The table below gives maximum gap near the Fermi level and maximum atomic spin moment for 6 point defects in crystals that contain aluminium, calculated with RPBE using GPAW 26.7.0. The structures used here are not relaxed with the same method. They were relaxed earlier with PBE.

| crystal | crystal structure | defect | max. gap near the Fermi level (eV) | max. spin moment of an atom (μB) |
|---|---|---|---|---|
| AlNi2SbO6 | R3 | Ni vacancy (site 1 of 2), cell of 39 atoms | 0.8 | 1.5 |
| Al2Ga2GeO8 | Cm | Al vacancy (6-fold site), cell of 25 atoms | 2.6 | 0.4 |
| Sc2AlGaO6 | R3 | Sn-doped, cell of 40 atoms | 3.1 | 0.3 |
| YAl3O6 | C2/m | Al vacancy (6-fold site), cell of 29 atoms | 4.6 | 0.3 |
| AlInO3 | R32 | Pb-doped, cell of 40 atoms | 1.1 | 0.2 |
| RbKAl2Ge2O8 | P3 | 12.5% H | 2.1 | 0.2 |

We see no clear connection between the maximum atomic spin moment and the maximum gap near the Fermi level of these crystals. The largest maximum gap near the Fermi level here is that of the Al vacancy in YAl3O6, 4.6 eV, and the smallest is that of the Ni vacancy in AlNi2SbO6, 0.8 eV.